The table lists surface energy, minimum direct gap, electron affinity and mean nearest-neighbour distance for 9 films that contain gallium, calculated with LDA in Quantum ESPRESSO.

| crystal | crystal structure | film | surface energy (J/m²) | minimum direct gap (eV) | electron affinity (eV) | mean nearest-neighbour distance (Å) |
|---|---|---|---|---|---|---|
| ScGaN2(11-20) | R-3m | 9.3 Å | 2.47 | 1.21 | 3.2 | 2.02 |
| InGaZnO4(11-20) | R3m | 6.6 Å | 1.28 | 1.80 | 4.9 | 1.92 |
| Ga2O3(100) | C2/m | 17.7 Å | 0.75 | 2.40 | 4.9 | 1.85 |
| GaInN2(11-20) | P3m1 | 6.6 Å | 1.58 | 0.95 | 4.8 | 1.92 |
| Ga3AlN4(010) | Cm | 4.7 Å | 2.32 | 1.51 | 4.3 | 1.83 |
| Al2Ga3P5(010) | Cm | 5.7 Å | 1.10 | 0.63 | 5.4 | 2.32 |
| GaAl3As4(11-20) | R3m | 10.0 Å | 0.88 | 1.13 | 4.7 | 2.42 |
| GaAgO2(11-20) | P3m1 | 6.2 Å | 0.35 | 0.92 | 5.5 | 1.91 |
| GaIn2P3(100) | Imm2 | 6.0 Å | 0.88 | 0.88 | 5.0 | 2.39 |

A higher surface energy generally goes with a smaller electron affinity here, though not in every case. The tendency fails for InGaZnO4(11-20) compared with GaAl3As4(11-20). Its surface energy is higher (1.28 J/m² against 0.88 J/m²), but its electron affinity is larger (4.9 eV against 4.7 eV). If the table is split, the 3 crystals that contain nitrogen come to a mean electron affinity of 4.1 eV, the rest to 5.1 eV.